Maximum shift of a host atom, defect formation energy and outward shift of the neighbours: results for point defects in crystals that contain bismuth

Here are the calculated maximum shift of a host atom, defect formation energy and outward shift of the neighbours of 10 point defects in crystals that contain bismuth. Method: PET-OMat-S, run in UPET 0.3.1.

```
crystal     crystal structure                                                       defect  max. shift of a host atom (Å)  defect formation energy (eV)  mean outward shift of neighbours (Å)
AgBiP2Se6                   –      P-on-Se antisite (3-fold site), sheet, cell of 30 atoms                           0.40                           1.1                                -0.135
Au2Bi             cubic Laves                                 Au vacancy, cell of 23 atoms                           0.09                           0.6                                -0.089
HfPdBi                   I4mm                          Hf-on-Bi antisite, cell of 27 atoms                           0.23                          -0.6                                -0.079
GeBi2Te4                    –     Bi-on-Te antisite (6-fold site), sheet, cell of 28 atoms                           0.33                           1.2                                -0.031
BiSbO4                   C2/c                          Sb-on-Bi antisite, cell of 36 atoms                           0.09                          -0.1                                -0.023
Li4InAg2Bi                R3m  Ag vacancy (next to 1 Bi, 3 In and 10 Li), cell of 31 atoms                           0.14                           0.9                                -0.004
ScAl2BiO6                  R3                                 Bi vacancy, cell of 39 atoms                           0.20                           4.9                                 0.080
BiSb3Te6                    –            Sb vacancy (site 3 of 3), sheet, cell of 19 atoms                           2.04                           1.5                                 0.144
SrBi2O6                 P-31m                          Sr-on-Bi antisite, cell of 27 atoms                           0.27                           2.1                                 0.260
Bi2SO2                  P-3m1                                 Bi vacancy, cell of 29 atoms                           0.39                           4.3                                 0.314
```

A larger outward shift of the neighbours tends to go with a higher defect formation energy. The Sb-on-Bi antisite in BiSbO4 is an exception. Its outward shift of the neighbours is larger than that of the P-on-Se antisite in AgBiP2Se6 (-0.023 Å against -0.135 Å), but its defect formation energy is lower (-0.1 eV against 1.1 eV). A further case is the Ag vacancy in Li4InAg2Bi against the Bi-on-Te antisite in GeBi2Te4. With -0.004 Å, the Ag vacancy in Li4InAg2Bi's outward shift of the neighbours is larger than the -0.031 Å of the Bi-on-Te antisite in GeBi2Te4. Even so, the Ag vacancy in Li4InAg2Bi's defect formation energy of 0.9 eV is lower than the 1.2 eV of the Bi-on-Te antisite in GeBi2Te4. We treat the defects as neutral. Atoms are exchanged with the pure elements.